What follows is a table of minimum direct gaps for 9 crystals that contain hafnium, computed with VASP 6.6.1 at the PBE0 level. Structural relaxation was done in a separate, earlier step with r2SCAN, and the values here were computed on the resulting structures. The column with the mean atomic mass is taken from the formula of each crystal rather than from the calculations.

| crystal | structure | mean atomic mass (u) | minimum direct gap (eV) |
|---|---|---|---|
| Zr2HfPb3O9 | Cmmm | 75 | 4.219 |
| Hf2Sn2SeS7 | Cm | 75 | 1.752 |
| Hf3GeO8 | P-43m | 61 | 6.830 |
| Hf3TiO8 | P-43m | 59 | 6.022 |
| Sr2HfSnO6 | I4/m | 57 | 6.619 |
| Hf2GeSnO8 | Cm | 56 | 5.235 |
| ZrHf2TiO8 | P-42m | 52 | 5.847 |
| Y4HfGe3O14 | R-3m | 44 | 6.132 |
| HfTi3O8 | Cm | 38 | 4.785 |

The minimum direct gap ranges from 1.752 eV for Hf2Sn2SeS7 up to 6.830 eV for Hf3GeO8. The minimum direct gaps do not follow the mean atomic masses in any clear way across this set.

Whether every crystal in this set can be made is not something these calculations reveal, and some of the structures exist only on paper.